Results for point defects in crystals that contain sulfur: maximum atomic spin moment and distance to the site's neighbours

For 8 point defects in crystals that contain sulfur, the maximum atomic spin moment and distance to the site's neighbours were calculated in the unnamed code at the r2SCAN+D3(BJ) level and are listed in the table.

| crystal | crystal structure | defect | max. spin moment of an atom (μB) | mean distance to neighbours (Å) |
|---|---|---|---|---|
| SiS2 | P2_1/c | 6.25% In | 0.17 | 2.457 |
| SnS2 | P6_3mc | Cu-doped, cell of 24 atoms | 0.27 | 2.419 |
| Sb2S3 | Pnma | Si-doped, cell of 40 atoms | 0.26 | 2.158 |
| La3SO3 | R-3 | As-doped, cell of 28 atoms | 0.02 | 3.048 |
| Ga4Te3S | Cm | Fe-doped, cell of 32 atoms | 3.46 | 2.550 |
| HfS3 | P2_1/m | Sb-doped, cell of 32 atoms | 0.32 | 2.870 |
| GeS2 | Ibam | Al-doped, cell of 36 atoms | 0.10 | 2.256 |
| S | P3_221 | Li-doped, cell of 27 atoms | 0.19 | 2.510 |

The maximum atomic spin moment varies without a clear pattern when the crystals are ordered by distance to the site's neighbours.